### Mean nearest-neighbour distance and minimum direct gap across crystals that contain potassium

Logged here are 10 crystals that contain potassium with their mean nearest-neighbour distance and minimum direct gap, computed at the optB88-vdW level using VASP.

| crystal | structure | mean nearest-neighbour distance (Å) | minimum direct gap (eV) |
|---|---|---|---|
| K3NaTe2O8 | P-3m1 | 2.052 | 2.37 |
| K3As | Fm-3m | 3.481 | 0.73 |
| KTlBr2 | P-3m1 | 3.294 | 3.20 |
| K3Sb | Fm-3m | 3.637 | 0.87 |
| K2BrCl | P4/mmm | 3.338 | 4.40 |
| KAuBr2 | P-3m1 | 3.012 | 1.03 |
| K3NaS2O8 | P-3m1 | 1.807 | 5.70 |
| K2PtC2 | P-3m1 | 2.101 | 1.02 |
| K3Bi | Fm-3m | 3.698 | 0.34 |
| KLiNb2O6 | R3 | 2.008 | 2.79 |

Of the crystals listed, K3NaS2O8 has the largest minimum direct gap, at 5.70 eV, whilst K3Bi has the smallest, at 0.34 eV. By and large, the mean nearest-neighbour distance falls as the minimum direct gap rises. Crystals whose minimum direct gap is larger tend to have a mean nearest-neighbour distance that is smaller.

It does not hold for K2BrCl against K3NaTe2O8: minimum direct gap 4.40 eV against 2.37 eV, but mean nearest-neighbour distance 3.338 Å against 2.052 Å, so the mean nearest-neighbour distance of K2BrCl is larger. A further case: KTlBr2 has a larger minimum direct gap than K2PtC2 (3.20 eV as opposed to 1.02 eV), and yet the mean nearest-neighbour distance of KTlBr2, 3.294 Å, is larger than that of K2PtC2, 2.101 Å. Although the minimum direct gap of KAuBr2 (1.03 eV) is close to that of K2PtC2 (1.02 eV), the mean nearest-neighbour distance is quite different, 3.012 Å for KAuBr2 and 2.101 Å for K2PtC2. Replacing one element by its heavier neighbour in the same group does not shift the minimum direct gap consistently one way, as K3As 0.73 eV, K3Sb 0.87 eV, K3Bi 0.34 eV shows. Splitting the table, the 3 crystals that contain oxygen average 3.62 eV in minimum direct gap, and the rest average 1.66 eV.